Minimum direct gaps across crystals that contain sulfur

For 13 crystals that contain sulfur I calculated the minimum direct gaps with HSE06, using the unnamed code. The results are in the table below. I used structures that had already been relaxed with PBE. Mean atomic masses are not from the calculations but from the formulas.

```
crystal,structure,minimum direct gap (eV),mean atomic mass (u)
TaCu3S4,P-43m,3.4,62
HgS,P3_221,2.8,116
Na2Ta2S3O3,R3,2.1,55
Zr3HfS8,I-42m,2.0,59
Cd3SeS2,P3m1,1.5,80
Zn6Te3SeS2,P31m,1.3,77
CdHgS2,Pmn2_1,1.2,94
AlGaIn2S6,P-6m2,1.1,52
ZrSnS4,Imma,1.1,56
CdCu2SnS4,I-42m,0.9,61
ZnHgTeS,P-4m2,0.6,106
TiSnS4,Imma,0.6,49
CdPbS2,I4/mcm,0.5,96
```

Knowing the mean atomic mass of a crystal here tells you little about its minimum direct gap. Mean minimum direct gap: 0.9 eV for the 3 crystals that contain tin, 1.6 eV for all others. Of all entries, TaCu3S4 has the largest minimum direct gap, at 3.4 eV, and CdPbS2 has the smallest, at 0.5 eV.